Calculated work function and density of states near the Fermi level of films that contain tantalum

Below are the work function and density of states near the Fermi level of 8 films that contain tantalum. All values come from optB88-vdW calculations run in CP2K 2026.2. As input, the calculations used structures previously relaxed with r2SCAN.

| crystal | crystal structure | film | work function (eV) | DOS within 0.2 eV of the Fermi level (states/eV per atom) |
|---|---|---|---|---|
| Ta8Pt(100) | I4/mmm | 14.4 Å | 4.237 | 0.933 |
| TiTa2Si2(100) | P4/mbm | 9.9 Å | 4.490 | 0.762 |
| TaWN2(100) | Imm2 | 5.8 Å | 4.785 | 0.619 |
| TaSn2(101) | I4/mcm | 10.8 Å | 4.511 | 0.589 |
| TaN(11-20) | WC type | 5.9 Å | 4.689 | 0.577 |
| TiTaCN(11-20) | R3m | 4.6 Å | 4.160 | 0.511 |
| TaAl5Rh4(110) | P4/mmm | 8.3 Å | 4.873 | 0.485 |
| TaSiC2(11-20) | R3m | 8.0 Å | 4.426 | 0.240 |

No clear connection between density of states near the Fermi level and work function appears in these results.